### Calculated elastic constant C33, formation energy and shear modulus for crystals that contain lithium

This table covers 6 crystals that contain lithium. Their elastic constant C33, formation energy and shear modulus were calculated in Quantum ESPRESSO at the PBEsol level.

| crystal | structure | C33 (GPa) | formation energy (eV/atom) | shear modulus (GPa) |
|---|---|---|---|---|
| LiCoSeO | R3m | 49.76 | -0.97 | 19.75 |
| LiYTe2 | R-3m | 57.15 | -1.31 | 22.32 |
| Li6BrClO2 | P4/mmm | 96.13 | -1.83 | 40.02 |
| LiInSe | P4/mmm | 135.65 | -0.48 | 14.58 |
| LiTaO2 | P6_3/mmc | 257.59 | -2.48 | 115.29 |
| Li2TaNbO6 | R-3 | 284.36 | -2.70 | 99.37 |

As the formation energy rises, the shear modulus mostly drops, though not in every case. Despite a formation energy of -2.48 eV/atom, higher than the -2.70 eV/atom of Li2TaNbO6, LiTaO2 has a shear modulus of 115.29 GPa, which is higher than the 99.37 GPa of Li2TaNbO6. Of all entries, LiInSe has the highest formation energy, at -0.48 eV/atom, and Li2TaNbO6 the lowest, at -2.70 eV/atom.